Calculated values of surface energy, electron affinity, band gap and mean nearest-neighbour distance for films that contain fluorine

For 9 films that contain fluorine, the following table gives the surface energy, electron affinity, band gap and mean nearest-neighbour distance. These values come from calculations with PBEsol, carried out in the unnamed code.

<table>
<tr><th>crystal</th><th>crystal structure</th><th>film</th><th>surface energy (J/m²)</th><th>electron affinity (eV)</th><th>band gap (eV)</th><th>mean nearest-neighbour distance (Å)</th></tr>
<tr><td>SrF2(110)</td><td>fluorite</td><td>6.1 Å</td><td>0.60</td><td>0.92</td><td>5.364</td><td>2.429</td></tr>
<tr><td>GaInF6(11-20)</td><td>R-3</td><td>10.3 Å</td><td>0.69</td><td>6.48</td><td>3.272</td><td>1.890</td></tr>
<tr><td>InF3(11-20)</td><td>R-3c</td><td>8.1 Å</td><td>0.71</td><td>6.46</td><td>3.117</td><td>2.023</td></tr>
<tr><td>CrF3(10-10)</td><td>R-3c</td><td>5.7 Å</td><td>1.12</td><td>5.76</td><td>0.511</td><td>1.812</td></tr>
<tr><td>Cs3AlF6(110)</td><td>Fm-3m</td><td>13.0 Å</td><td>0.23</td><td>1.35</td><td>5.150</td><td>2.145</td></tr>
<tr><td>BaZnF4(010)</td><td>Cmc2_1</td><td>21.8 Å</td><td>0.29</td><td>2.63</td><td>4.630</td><td>2.099</td></tr>
<tr><td>LaOF(0001)</td><td>R-3m</td><td>13.4 Å</td><td>0.90</td><td>1.62</td><td>4.012</td><td>2.434</td></tr>
<tr><td>Ca2PbF6(10-10)</td><td>P-3m1</td><td>13.7 Å</td><td>0.59</td><td>1.86</td><td>4.728</td><td>2.296</td></tr>
<tr><td>BaAlGeF(101)</td><td>P4/nmm</td><td>3.9 Å</td><td>0.67</td><td>2.71</td><td>0.672</td><td>2.511</td></tr>
</table>

If we order the crystals by band gap, we see that those with a larger band gap mostly have a smaller electron affinity, though not in every case. Compare GaInF6(11-20) with CrF3(10-10): GaInF6(11-20) has the larger band gap, 3.272 eV against 0.511 eV, while its electron affinity of 6.48 eV is larger than the 5.76 eV of CrF3(10-10). Of all the crystals in the table, SrF2(110) has the largest band gap, at 5.364 eV, whereas CrF3(10-10) has the smallest band gap, at 0.511 eV.